Calculated density and volume per atom for crystals of two elements

This brief covers 9 crystals of two elements. The density and volume per atom in the table come from my PBE0 calculations in VASP. The column for mean atomic mass is derived from each formula, not computed.

```
crystal    structure  mean atomic mass (u)  density (g/cm³)  volume per atom (Å³)
PtSe       rock salt                 137.0             12.7                 17.88
PbTe       rock salt                 167.4              8.1                 34.42
PbSe     zinc blende                 143.1              5.9                 40.11
BeTe     zinc blende                  68.3              5.1                 22.39
GaS         P6_3/mmc                  50.9              3.9                 21.50
ZrS2       CdI2 type                  51.8              3.8                 22.83
BaTe     zinc blende                 132.5              3.7                 59.97
AlN      zinc blende                  20.5              3.3                 10.39
NaH         P6_3/mmc                  12.0              1.2                 16.34
```

The largest volume per atom in the table belongs to BaTe, at 59.97 Å³, and the smallest to AlN, at 10.39 Å³. On the whole, the volume per atom follows the mean atomic mass: a higher mean atomic mass mostly comes with a larger volume per atom. PtSe and ZrS2 do not fit the tendency. With 137.0 u against 51.8 u, PtSe has the higher mean atomic mass, while its volume per atom of 17.88 Å³ is smaller than the 22.83 Å³ of ZrS2. Mean volume per atom: 38.93 Å³ for the 3 crystals that contain tellurium, 21.51 Å³ for all others.